Mean nearest-neighbour distance and work function of films with (0001) faces

Listed below are 12 films with (0001) faces together with their mean nearest-neighbour distance and work function, as obtained from calculations with PBE in CP2K 2026.2.

```
crystal          crystal structure                               film  mean nearest-neighbour distance (Å)  work function (eV)
LaSc2(0001)                      –             9 Å, Sc at the surface                                 3.44                3.13
InBi(0001)                       –             8 Å, In at the surface                                 3.19                3.67
Sc3Cd(0001)               P6_3/mmc                             13.0 Å                                 3.13                3.64
Li(0001)                         –            10 Å, Li at the surface                                 3.00                3.55
Te(0001)                         –            14 Å, Te at the surface                                 2.86                4.75
Ta5Al4Ge6(0001)                  –            11 Å, Al at the surface                                 2.66                4.37
Rh(0001)                       hcp                              4.4 Å                                 2.65                5.26
TaGe2(0001)                 P6_222                              4.5 Å                                 2.65                4.21
Te5S2(0001)                      –             14 Å, S at the surface                                 2.60                5.37
WSi2(0001)                  P6_422                              8.9 Å                                 2.50                4.48
Ge3Br(0001)                      –  10 Å, H-capped, Br at the surface                                 2.41                5.42
AlCo2Si2(0001)               P-3m1                              4.6 Å                                 2.35                5.17
```

The crystals LaSc2(0001) and AlCo2Si2(0001) mark the two ends of the range in mean nearest-neighbour distance, with 3.44 Å and 2.35 Å, respectively. In general, the mean nearest-neighbour distance is smaller where the work function is larger. A counterexample is provided by Te(0001) and TaGe2(0001). The former has the larger work function, 4.75 eV as opposed to 4.21 eV, but the larger mean nearest-neighbour distance, 2.86 Å as opposed to 2.65 Å.